I calculated the Young's modulus, volume per atom, maximum zone-centre phonon frequency without LO shift and elastic constant C13 of 21 crystals that contain carbon with PET-OMat-S, using UPET, and put the results in the table below.

```
crystal    structure  Young's modulus (GPa)  volume per atom (Å³)  max. phonon at Γ, no LO shift (cm⁻¹)  C13 (GPa)
La4TiAs4C      P-6m2                  30.54                 32.38                                 415.6      18.29
Si14SnC        P-42m                 140.71                 19.58                                 609.9      61.90
Al2TeC           R3m                  86.05                 19.44                                 672.0      25.34
Zr2HfC      P6_3/mmc                 150.63                 18.49                                 521.5      57.17
ScNbInC        P-6m2                 171.01                 17.10                                 562.5      44.95
Mo3GeSnC3       P3m1                  77.41                 15.72                                 673.8      50.79
Hf5Ti3C4        P3m1                 181.18                 14.95                                 613.2      65.50
TaGeC2           R3m                 205.31                 13.38                                 655.4      89.81
ErNbC2          R-3m                 351.36                 13.07                                 646.5     119.73
V3Ga2WC2        P3m1                 285.26                 12.39                                 673.1     120.87
TaNb2C3        P-6m2                 254.15                 11.70                                 621.3     160.74
TaV2SiC2        P3m1                 335.23                 11.43                                 667.4     156.79
Hf2TiCN2       P-3m1                 401.82                 11.31                                 619.1     142.15
Ta3W2C5         R-3m                 425.08                 10.93                                 657.4     237.90
TiWCN             P3                 345.83                 10.91                                 751.0     124.85
HfTaVC3         P3m1                 449.28                 10.89                                 641.2     156.35
Hf3V2CN4        R-3m                 344.92                 10.68                                 633.5     149.96
TiTaWC3         I4mm                 445.79                 10.66                                 690.3     170.38
Nb2VCN2       I4/mmm                 334.58                 10.65                                 776.9     116.48
Ta2W4CN5        P3m1                 544.67                 10.54                                 680.9     178.89
VW2CN2          P3m1                 504.53                  9.96                                 686.9     176.02
```

I get the highest elastic constant C13 for Ta3W2C5, 237.90 GPa, and the lowest elastic constant C13 for La4TiAs4C, 18.29 GPa. Crystals with a higher Young's modulus mostly have a higher elastic constant C13 as well, though not in every case. I'd point to ErNbC2 and TaNb2C3 as one exception. The Young's modulus is 351.36 GPa for ErNbC2 and 254.15 GPa for TaNb2C3, while the elastic constant C13 is 119.73 GPa for ErNbC2 and 160.74 GPa for TaNb2C3, so the elastic constant C13 of ErNbC2 is lower despite its higher Young's modulus. Another exception is Hf2TiCN2: its Young's modulus is higher than that of TaV2SiC2 (401.82 GPa against 335.23 GPa), yet its elastic constant C13 is lower (142.15 GPa against 156.79 GPa). Whether all of these crystals can be made is not something these calculations show. Some of them exist only on paper.